# Calculated defect formation energy and maximum gap near the Fermi level of nitrogen vacancies

The table lists the defect formation energy and maximum gap near the Fermi level of 14 nitrogen vacancies, calculated with PBEsol in VASP.

<table>
<tr><th>crystal</th><th>crystal structure</th><th>defect</th><th>defect formation energy (eV)</th><th>max. gap near the Fermi level (eV)</th></tr>
<tr><td>BN</td><td>–</td><td>N vacancy, sheet, cell of 31 atoms</td><td>8.3</td><td>2.923</td></tr>
<tr><td>AlGa2N3</td><td>P3m1</td><td>N vacancy (site 4 of 6), cell of 47 atoms</td><td>5.7</td><td>2.270</td></tr>
<tr><td>GaAl3N4</td><td>Cm</td><td>N vacancy (site 2 of 4), −2.25% biaxial strain in the (001) plane, cell of 31 atoms</td><td>4.9</td><td>1.973</td></tr>
<tr><td>TaNbAl2N4O2</td><td>P1</td><td>N vacancy (site 1 of 4), cell of 29 atoms</td><td>4.4</td><td>1.501</td></tr>
<tr><td>GaAlN2</td><td>P3m1</td><td>N vacancy (next to 1 Al and 3 Ga), cell of 35 atoms</td><td>4.3</td><td>2.449</td></tr>
<tr><td>Sr2BBrN2</td><td>R-3m</td><td>N vacancy, cell of 23 atoms</td><td>4.1</td><td>2.714</td></tr>
<tr><td>ZnSiN2</td><td>R-3m</td><td>N vacancy, cell of 27 atoms</td><td>3.8</td><td>2.042</td></tr>
<tr><td>Ga3AlN4</td><td>P3m1</td><td>N vacancy (site 2 of 4), +3% biaxial strain in the (0001) plane, cell of 31 atoms</td><td>3.6</td><td>1.591</td></tr>
<tr><td>Ga3In2N5</td><td>R3m</td><td>N vacancy (site 5 of 5), cell of 29 atoms</td><td>3.3</td><td>0.607</td></tr>
<tr><td>Ca2HN</td><td>P-3m1</td><td>N vacancy, cell of 35 atoms</td><td>3.2</td><td>0.840</td></tr>
<tr><td>Al3Ga2In3N8</td><td>P3m1</td><td>N vacancy (site 6 of 8), cell of 47 atoms</td><td>3.0</td><td>0.614</td></tr>
<tr><td>ScInN2</td><td>R-3m</td><td>N vacancy, −2% biaxial strain in the (0001) plane, cell of 27 atoms</td><td>2.9</td><td>1.403</td></tr>
<tr><td>YSc2Ga2N5</td><td>R-3m</td><td>N vacancy (next to 3 Ga and 3 Sc), cell of 29 atoms</td><td>2.7</td><td>0.734</td></tr>
<tr><td>GaInN2</td><td>R3m</td><td>N vacancy (next to 1 Ga and 3 In), cell of 27 atoms</td><td>1.4</td><td>1.367</td></tr>
</table>

The highest defect formation energy in the table belonged to the N vacancy in BN (8.3 eV), the lowest to the N vacancy in GaInN2 (1.4 eV). Where the maximum gap near the Fermi level was larger, the defect formation energy was usually higher too.

The N vacancy in GaInN2 (maximum gap near the Fermi level 1.367 eV, defect formation energy 1.4 eV) and the N vacancy in Ga3In2N5 (maximum gap near the Fermi level 0.607 eV, defect formation energy 3.3 eV) did not fit: the crystal with the larger maximum gap near the Fermi level had the lower defect formation energy. The mean defect formation energy was 2.6 eV for the 4 crystals that contain indium and 4.5 eV for all other entries. Defect energies were given for neutral defects, with atoms exchanged against the pure elements.